The calculations used EAM in LAMMPS and cover 13 cobalt-doped crystals. For each, the table gives the distance to the site's neighbours and change in volume per atom.

```
crystal,crystal structure,defect,mean distance to neighbours (Å),change in volume (%)
Ni,fcc,"Co-doped, cell of 27 atoms",2.491,0.08
FeNi4,I4/m,"Co-doped, cell of 30 atoms",2.500,0.06
Fe3Ni13,P-6m2,"Co-doped, cell of 48 atoms",2.502,0.03
FeNi3,Cu3Au type,"Co-doped, cell of 32 atoms",2.505,0.06
NiCu,P4/mmm,"Co-doped, cell of 32 atoms",2.522,0.04
Cu,fcc,"Co-doped, cell of 27 atoms",2.546,-0.16
Ta2Ni,I4/mcm,"Co-doped, cell of 24 atoms",2.596,0.24
NiPd,R-3m,"Co-doped, cell of 32 atoms",2.651,0.00
CuAu,P4/mmm,"Co-doped, cell of 32 atoms",2.719,-0.25
CuAu3,P4/mmm,"Co-doped, cell of 32 atoms",2.744,-0.20
Au,fcc,"Co-doped, cell of 27 atoms",2.833,-1.28
Ag,fcc,"Co-doped, cell of 27 atoms",2.842,-1.28
Ti,hcp,"Co-doped, cell of 36 atoms",2.880,-1.17
```

On the whole, the change in volume per atom and the distance to the site's neighbours move in opposite directions, with a larger change in volume per atom mostly matching a smaller distance to the site's neighbours. A departure from this pattern appears for Co-doped Ta2Ni and Co-doped Fe3Ni13. The change in volume per atom is larger for Co-doped Ta2Ni (0.24 %) than for Co-doped Fe3Ni13 (0.03 %), yet the distance to the site's neighbours is larger for Co-doped Ta2Ni (2.596 Å) than for Co-doped Fe3Ni13 (2.502 Å).